Calculations with PET-OMat-S in UPET 0.3.1 give the elastic constant C11 and mean nearest-neighbour distance of 13 crystals that contain indium, collected in the table below.

| crystal | structure | C11 (GPa) | mean nearest-neighbour distance (Å) |
|---|---|---|---|
| In7Mo | Im-3m | 43.2 | 3.1550 |
| InAuPdSn | F-43m | 55.5 | 2.9921 |
| CeIn2As2 | P-3m1 | 57.6 | 2.8807 |
| InAu4Sn2Sb | I4/mmm | 102.2 | 2.8725 |
| InCuSn | I4mm | 83.5 | 2.8701 |
| InAuPd2 | P3m1 | 123.6 | 2.7828 |
| Ga2InSb3 | I-4m2 | 72.8 | 2.7331 |
| Li2InPTe | P4/mmm | 73.6 | 2.6069 |
| In7As3P4 | R3m | 97.6 | 2.6020 |
| Al2In4Sb3P3 | P3m1 | 88.0 | 2.6009 |
| Ga6InN7 | R-3m | 383.1 | 2.1584 |
| InB3P4 | P-4m2 | 205.7 | 2.0651 |
| AlIn2N3 | I-4m2 | 256.0 | 2.0552 |

Looking at elastic constant C11 alone, Ga6InN7 leads with 383.1 GPa, and In7Mo trails with 43.2 GPa. Where the mean nearest-neighbour distance is larger, the elastic constant C11 is mostly lower. InAu4Sn2Sb and Li2InPTe go against this tendency. InAu4Sn2Sb has the larger mean nearest-neighbour distance (2.8725 Å against 2.6069 Å), yet its elastic constant C11 is higher than that of Li2InPTe: 102.2 GPa compared with 73.6 GPa.